### Calculated density and mean nearest-neighbour distance for crystals of space group C2/m

Using SIESTA and LDA, I worked out the density and mean nearest-neighbour distance of 11 crystals of space group C2/m. The results are gathered in the table. No calculation lies behind the mean atomic mass. The formula fixes it. I should mention that LDA usually underestimates volumes slightly, and the densities therefore come out slightly too high.

```
crystal,density (g/cm³),mean atomic mass (u),mean nearest-neighbour distance (Å)
Ta6WC7,15.1,96.69,2.193
Ta5MoC6,13.9,89.40,2.194
NbWSi4,7.9,64.85,2.619
V2CoSe4,7.1,68.10,2.389
KTl2Bi3S6,6.8,105.60,2.896
NbPtS4,6.4,69.37,2.408
AlGaHgSe2,5.9,91.05,2.669
Ti7C2N5,5.5,30.65,2.093
SnSeS,5.4,76.58,2.635
NbInO4,5.3,45.29,1.938
In2Si2O7,5.1,36.16,1.716
```

Crystals with a larger mean nearest-neighbour distance mostly turn out to have a higher mean atomic mass as well. NbWSi4 and Ta6WC7 break the pattern. With 2.619 Å, NbWSi4 has the larger mean nearest-neighbour distance (against 2.193 Å for Ta6WC7), while its mean atomic mass of 64.85 u is lower than the 96.69 u of Ta6WC7. Likewise, NbPtS4 has a larger mean nearest-neighbour distance than Ta5MoC6 (2.408 Å and 2.194 Å), while the mean atomic mass of NbPtS4, 69.37 u, is lower than the 89.40 u of Ta5MoC6.